For 8 point defects in crystals that contain sulfur, the gap between filled and empty levels, defect formation energy and outward shift of the neighbours given below were obtained from r2SCAN calculations carried out in the unnamed plane-wave code.

```
crystal,crystal structure,defect,gap between filled and empty levels (eV),defect formation energy (eV),mean outward shift of neighbours (Å)
ZrHfSO3,Pmm2,"Hf-on-Zr antisite, cell of 24 atoms",2.458,0.01,-0.018
MgZnCd2TeS3,Pm,"Cd-on-Zn antisite, cell of 32 atoms",1.565,0.37,0.165
Cd2SeS,P-4m2,"S-on-Se antisite, cell of 32 atoms",1.248,-0.13,-0.085
ZrHf3Si4Se2S2,I4mm,"Se-on-S antisite, cell of 48 atoms",0.284,0.49,0.035
SrSnS3,Pnma,"Sn-on-S antisite (next to 1 Sn), cell of 40 atoms",0.245,3.86,-0.179
FeS2,Pnnm,"Fe vacancy, cell of 47 atoms",0.219,2.96,0.054
Na2SO4,Fddd,"Na vacancy, cell of 41 atoms",0.000,5.19,0.171
CuIrGeS4,Imma,"S-on-Ir antisite, cell of 28 atoms",0.000,4.23,0.117
```

Gap between filled and empty levels and defect formation energy are negatively correlated in this set: crystals whose gap between filled and empty levels is larger mostly have a lower defect formation energy. The trend does not hold for the Hf-on-Zr antisite in ZrHfSO3 and the S-on-Se antisite in Cd2SeS. Although the gap between filled and empty levels of the Hf-on-Zr antisite in ZrHfSO3, 2.458 eV, is larger than that of the S-on-Se antisite in Cd2SeS, 1.248 eV, the defect formation energy of the Hf-on-Zr antisite in ZrHfSO3 (0.01 eV) is higher than that of the S-on-Se antisite in Cd2SeS (-0.13 eV).